### Calculated electron affinity, ionisation energy and band gap of films that contain tin

The table summarizes HSE06@PBE results from GPAW 26.7.0 for the electron affinity, ionisation energy and band gap of 9 films that contain tin. We used crystal structures relaxed earlier with PBEsol.

```
crystal          crystal structure             film  electron affinity (eV)  ionisation energy (eV)  band gap (eV)
PbSnS2(10-10)                 R-3m            8.3 Å                   3.916                     4.8           0.88
Cs2SnI4Br2(110)               Imm2           19.8 Å                   5.054                     6.3           1.21
SiSn(110)              zinc blende  6.4 Å, H-capped                   2.964                     5.0           2.04
Sn2S3(010)                    Pnma            5.7 Å                   4.005                     6.4           2.40
SnC(110)               zinc blende  7.1 Å, H-capped                   2.120                     5.0           2.91
SnSiO4(010)                   Cmmm            9.7 Å                   5.258                     8.3           3.04
Cs2SnCl6(111)                Fm-3m           17.9 Å                   3.747                     7.8           4.10
HfSnO4(010)                 P2_1/m            6.9 Å                   3.632                     8.1           4.44
Mg2SnO4(010)                  Pbam           14.7 Å                   3.315                     8.0           4.68
```

At one end of the range sits Mg2SnO4(010), with a band gap of 4.68 eV. At the other end is PbSnS2(10-10), with 0.88 eV. There is a general trend for the ionisation energy to be higher where the band gap is larger. Not every crystal follows this pattern. Compare Mg2SnO4(010) and SnSiO4(010), whose band gap values are 4.68 eV and 3.04 eV, respectively. Although the band gap of Mg2SnO4(010) is larger, its ionisation energy (8.0 eV) is lower than that of SnSiO4(010) (8.3 eV). Taken as a group, the 3 crystals that contain oxygen show a mean band gap of 4.05 eV. For the remaining crystals the mean is 2.26 eV.